Let's look at 11 crystals that contain nitrogen. We use VASP with PBE to calculate their minimum direct gap and mean nearest-neighbour distance, and the table sums them up.

<table>
<tr><th>crystal</th><th>structure</th><th>minimum direct gap (eV)</th><th>mean nearest-neighbour distance (Å)</th></tr>
<tr><td>Sc4InN5</td><td>I4/m</td><td>1.5</td><td>2.2146</td></tr>
<tr><td>B5AsP2N2</td><td>Cm</td><td>0.2</td><td>1.7312</td></tr>
<tr><td>Nb3N5</td><td>Cmcm</td><td>1.1</td><td>1.9923</td></tr>
<tr><td>Si2Ge3PbN8</td><td>Pm</td><td>1.2</td><td>1.8175</td></tr>
<tr><td>Sc3Al2BN6</td><td>P3m1</td><td>2.7</td><td>1.8796</td></tr>
<tr><td>Sc2GaInN4</td><td>P-42m</td><td>1.8</td><td>2.0559</td></tr>
<tr><td>AlGa3In2N6</td><td>Cm</td><td>1.0</td><td>1.9678</td></tr>
<tr><td>ScGaN2</td><td>P-3m1</td><td>1.0</td><td>2.1945</td></tr>
<tr><td>Y3Sc4GaN8</td><td>Pm</td><td>0.4</td><td>2.2313</td></tr>
<tr><td>Al6P5N</td><td>C222</td><td>1.2</td><td>2.2072</td></tr>
<tr><td>YGaBN3</td><td>P3m1</td><td>1.3</td><td>1.8206</td></tr>
</table>

In this table, mean nearest-neighbour distance and minimum direct gap don't track each other in any clear way. Of all these crystals, B5AsP2N2 shows the smallest mean nearest-neighbour distance at 1.7312 Å, while Y3Sc4GaN8 reaches 2.2313 Å, the largest mean nearest-neighbour distance here. Sc4InN5 and Y3Sc4GaN8 have almost the same mean nearest-neighbour distance, 2.2146 Å and 2.2313 Å, but their minimum direct gap differs clearly: 1.5 eV against 0.4 eV.